Crystals that contain chlorine compared by band gaps

We calculated the band gaps of 7 crystals that contain chlorine with rSCAN, using VASP, and collect the values below. The crystal structures had been relaxed with r2SCAN before these calculations. Mean atomic masses are taken from the formulas and do not depend on the calculations.

| crystal | structure | band gap (eV) | mean atomic mass (u) |
|---|---|---|---|
| Cu2H3ClO3 | R-3m | 0.0 | 23.73 |
| Rb2ScTlCl6 | P4/mmm | 0.0 | 63.30 |
| InCl | Cmcm | 1.4 | 75.13 |
| Li6VBr7Cl | I4mm | 2.3 | 45.82 |
| Cs2NaYCl6 | P4/mmm | 2.9 | 59.04 |
| NaLiSn4Cl10 | I422 | 3.1 | 53.70 |
| CdCl2 | Pnnm | 3.3 | 61.10 |

Across the table, the band gap and the mean atomic mass vary without a clear connection.